The table lists the distance to the site's neighbours and change in volume per atom of 7 tellurium-doped crystals. All values were calculated with r2SCAN in the unnamed code.

| crystal | crystal structure | defect | mean distance to neighbours (Å) | change in volume (%) |
|---|---|---|---|---|
| Na2Ge3P3 | C2/m | Te-doped, cell of 48 atoms | 2.7055 | 1.38 |
| CuInS2 | I-42d | Te-doped, cell of 32 atoms | 2.7467 | 1.28 |
| InP | zinc blende | Te-doped, cell of 32 atoms | 2.7440 | 1.82 |
| ZnSnSb2 | I-42d | Te-doped, cell of 32 atoms | 2.8452 | 1.30 |
| SiC | zinc blende | Te-doped, cell of 32 atoms | 2.0875 | 2.72 |
| PbSe | rock salt | Te-doped, cell of 32 atoms | 3.0919 | -0.55 |
| SrCuP | P6_3/mmc | Te-doped, cell of 24 atoms | 2.6245 | 3.43 |

- In most cases, a larger change in volume per atom goes with a smaller distance to the site's neighbours.
- Te-doped InP runs against this tendency when compared with Te-doped Na2Ge3P3. Its change in volume per atom is larger, with 1.82 % as opposed to 1.38 %. Its distance to the site's neighbours, however, is larger, with 2.7440 Å as opposed to 2.7055 Å.
- At 3.43 %, the change in volume per atom of Te-doped SrCuP is the largest in the set. At -0.55 %, that of Te-doped PbSe is the smallest.